## Volume per atom and density of crystals that contain germanium

For 8 crystals that contain germanium, we compute the volume per atom and density with PBE, using the unnamed code, and collect the results in the table below. The column for mean atomic mass needs no calculation, since the formula alone determines it.

| crystal | mean atomic mass (u) | volume per atom (Å³) | density (g/cm³) |
|---|---|---|---|
| ZrNbGe2 (P6mm) | 82 | 24.2 | 5.657 |
| GeAs5 (P4/mmm) | 75 | 23.5 | 5.274 |
| Ge2Sb2O (I4/mmm) | 81 | 23.0 | 5.855 |
| Si3Ge2 (P4/mmm) | 46 | 22.2 | 3.440 |
| ZnGe2 (rutile) | 70 | 22.1 | 5.287 |
| Si2Ge (R3m) | 43 | 20.3 | 3.510 |
| ScGe (Cmcm) | 59 | 19.3 | 5.056 |
| GeSn3O4 (P4mm) | 62 | 18.0 | 5.692 |

As a rule, the table shows a higher mean atomic mass for crystals whose volume per atom is larger. Compared with GeSn3O4, Si3Ge2 goes against the trend. It has a larger volume per atom, 22.2 Å³ instead of 18.0 Å³, and still its mean atomic mass of 46 u is lower than the 62 u of GeSn3O4.